Results for crystals of two elements: band gaps

The table lists the band gaps of 9 crystals of two elements, which we calculate with HSE06 in VASP. The structures come from a prior relaxation with PBEsol. The formula fixes the mean atomic mass, so this column is not a calculated result.

```
crystal    structure  band gap (eV)  mean atomic mass (u)
Pt3N          P6_322           0.00                149.81
InTe        P6_3/mmc           0.00                121.21
AgRu            R-3m           0.00                104.47
VTe             Cmcm           0.33                 89.27
NiSe2           Pa-3           0.00                 72.21
LiI      zinc blende           5.50                 66.92
LaCl3         P6_3/m           5.83                 61.31
SiO2        P4_32_12           7.42                 20.03
LiH        rock salt           3.98                  3.97
```

In most cases a larger band gap comes with a lower mean atomic mass. LaCl3 departs from this tendency. Its band gap is larger than that of LiH (5.83 eV against 3.98 eV), but its mean atomic mass is higher (61.31 u against 3.97 u).